The table below contains 9 point defects in crystals that contain gallium, together with their maximum atomic spin moment and maximum gap near the Fermi level as calculated in the unnamed code with r2SCAN+D4. Prior to the calculations, each crystal structure had been relaxed with r2SCAN.

```
crystal,crystal structure,defect,max. spin moment of an atom (μB),max. gap near the Fermi level (eV)
AlGa3O6,R3,"Ga vacancy (site 3 of 3), cell of 39 atoms",0.59,3.47
AlGa2N3,Cm,"N vacancy (site 3 of 6), cell of 35 atoms",0.07,2.21
GaInS2,–,"In vacancy, sheet, cell of 35 atoms",0.22,1.77
Ga2S3,P6_1,"As-doped, cell of 30 atoms",0.35,1.37
AgGaS2,I-42d,"As-doped, cell of 32 atoms",0.23,0.94
Ga2CdSe4,I-4,"Ga vacancy (site 1 of 2), cell of 34 atoms",0.13,0.79
GaAlAs2,I-42d,"Ga-on-As antisite, cell of 40 atoms",0.27,0.76
Ga2Ag2Te3S,C2,"Sb-doped, cell of 32 atoms",0.26,0.48
Ga4Sb2AsP,Pm,"P interstitial, cell of 33 atoms",0.19,0.35
```

Among these crystals, the maximum gap near the Fermi level of the Ga vacancy in AlGa3O6 is the largest, at 3.47 eV. That of the P interstitial in Ga4Sb2AsP is the smallest, at 0.35 eV. No clear connection between the maximum atomic spin moment and the maximum gap near the Fermi level can be seen among these crystals.